Values of band gap, mean nearest-neighbour distance and surface energy for films with (11-20) faces

Calculations with PBEsol in Quantum ESPRESSO gave band gap, mean nearest-neighbour distance and surface energy for 12 films with (11-20) faces. The table collects the results.

| crystal | crystal structure | film | band gap (eV) | mean nearest-neighbour distance (Å) | surface energy (J/m²) |
|---|---|---|---|---|---|
| Pb4SeS3(11-20) | R-3m | 4.2 Å | 1.7 | 2.71 | 0.3 |
| InCuSe2(11-20) | P3m1 | 8.1 Å | 0.7 | 2.44 | 0.3 |
| MnTe(11-20) | wurtzite | 8.9 Å | 0.0 | 2.67 | 0.3 |
| Zn2BeS3(11-20) | P3m1 | 3.7 Å | 3.4 | 2.12 | 0.4 |
| MgCd2S3(11-20) | P3m1 | 8.2 Å | 2.1 | 2.43 | 0.5 |
| CoPtSeO(11-20) | R3m | 9.2 Å | 0.0 | 2.00 | 0.8 |
| In2CO(11-20) | P-6m2 | 7.7 Å | 0.0 | 2.16 | 0.8 |
| GaBiO3(11-20) | R3c | 11.0 Å | 2.4 | 1.95 | 1.0 |
| Ni3Ge2(11-20) | P-6m2 | 5.8 Å | 0.0 | 2.36 | 1.5 |
| WMoN2(11-20) | P3m1 | 4.4 Å | 0.0 | 1.95 | 1.6 |
| AlB2(11-20) | P6/mmm | 4.5 Å | 0.0 | 1.91 | 2.5 |
| ZrHfN2(11-20) | P-6m2 | 7.9 Å | 0.0 | 2.16 | 2.8 |

Where the surface energy is higher, the mean nearest-neighbour distance is usually smaller. Compare ZrHfN2(11-20) with GaBiO3(11-20). The surface energy of ZrHfN2(11-20) is higher: 2.8 J/m² against 1.0 J/m². The mean nearest-neighbour distance of ZrHfN2(11-20) is larger: 2.16 Å against 1.95 Å.

Ni3Ge2(11-20) and Zn2BeS3(11-20) form another exception. Ni3Ge2(11-20) has the higher surface energy of the two, at 1.5 J/m² against 0.4 J/m². Its mean nearest-neighbour distance, however, is larger than that of Zn2BeS3(11-20), at 2.36 Å against 2.12 Å. Averaged over the 3 crystals that contain sulfur, the surface energy is 0.4 J/m². Averaged over the others, it is 1.3 J/m².